# Work function, maximum atomic spin moment and density of states near the Fermi level across films with (100) faces

The table below lists 18 films with (100) faces with their work function, maximum atomic spin moment and density of states near the Fermi level, all of them calculated with PBE in the unnamed plane-wave code.

| crystal | crystal structure | film | work function (eV) | max. spin moment of an atom (μB) | DOS within 0.2 eV of the Fermi level (states/eV per atom) |
|---|---|---|---|---|---|
| LuMnCoSi2(100) | I-4m2 | 5.8 Å | 4.18 | 2.9 | 0.83 |
| TiFeB2(100) | Pmn2_1 | 4.5 Å | 4.13 | 1.5 | 0.66 |
| Fe2CoNi(100) | Imm2 | 4.9 Å | 4.27 | 2.9 | 0.90 |
| FeCoB2(100) | Pmn2_1 | 7.5 Å | 5.01 | 1.9 | 0.61 |
| Fe3Co2Pt(100) | P2/m | 12.6 Å | 4.87 | 2.9 | 0.68 |
| Fe2Co5(100) | C2/m | 7.9 Å | 4.28 | 2.9 | 1.19 |
| Mn2AlB2(100) | Cmmm | 10.1 Å | 4.51 | 2.6 | 0.51 |
| FeNi3(100) | I4/mmm | 5.3 Å | 4.72 | 3.0 | 1.25 |
| La2NiS4(100) | I4/mmm | 11.7 Å | 5.07 | 0.7 | 0.57 |
| CoCu(100) | C2/m | 8.2 Å | 4.82 | 1.7 | 0.95 |
| MnFe2Co3(100) | – | 8 Å, Mn at the surface | 3.86 | 3.8 | 0.86 |
| NbMnGe2Pb2(100) | – | 8 Å, Pb at the surface | 4.23 | 2.6 | 0.84 |
| Mn2SiGe(100) | P2_1 | 13.8 Å | 4.30 | 2.8 | 0.65 |
| Co3PdIr3Si3Ge2(100) | – | 14 Å, Pd at the surface | 4.73 | 1.1 | 0.57 |
| FeMoAs2(100) | Pmn2_1 | 5.0 Å | 4.87 | 1.3 | 0.58 |
| FeCo(100) | Cmmm | 9.9 Å | 4.02 | 2.9 | 1.01 |
| YMnAl(100) | – | 10 Å, Al at the surface | 3.67 | 2.7 | 0.97 |
| LiLaVO4(100) | P4/nmm | 3.8 Å | 2.61 | 0.7 | 0.34 |

- Looking across the table, a higher density of states near the Fermi level tends to come with a larger maximum atomic spin moment.
- Compare CoCu(100) with Fe3Co2Pt(100). The density of states near the Fermi level is higher for CoCu(100) (0.95 states/eV per atom against 0.68 states/eV per atom), but the maximum atomic spin moment of CoCu(100) is smaller (1.7 μB against 2.9 μB).
- Of the crystals here, 6 contain manganese. Their mean maximum atomic spin moment is 2.9 μB, against 2.0 μB for the others.
- The density of states near the Fermi level of TiFeB2(100) is 0.66 states/eV per atom and that of Mn2SiGe(100) is 0.65 states/eV per atom, about the same. Their maximum atomic spin moments, though, come out quite different: 1.5 μB and 2.8 μB.